Consider the following 8 crystals that contain oxygen. Their band gaps were calculated using Quantum ESPRESSO at the revPBE+D3(BJ) level, and the results are given in the table. All geometries were taken from earlier relaxations with PBE. The mean atomic mass column is obtained from the formula alone, not from the computed results.

| crystal | structure | band gap (eV) | mean atomic mass (u) |
|---|---|---|---|
| CuBiSeO | P4/nmm | 0.3 | 92 |
| In2CO | P3m1 | 0.0 | 64 |
| GaBiO4 | P3_121 | 1.1 | 57 |
| MgIn2O4 | spinel | 2.0 | 45 |
| AlInO3 | R-3c | 2.1 | 38 |
| Ga2O3 | R-3c | 2.5 | 37 |
| SiO2 | I-42d | 6.0 | 20 |
| KBe2BO3F2 | R32 | 6.4 | 17 |

As a general tendency, where the mean atomic mass is higher, the band gap is smaller. Compare CuBiSeO with In2CO. The mean atomic mass of CuBiSeO is higher (92 u against 64 u), while its band gap is larger (0.3 eV against 0.0 eV). No crystal in the table exceeds the band gap of KBe2BO3F2, which is 6.4 eV, and none falls below that of In2CO, which is 0.0 eV.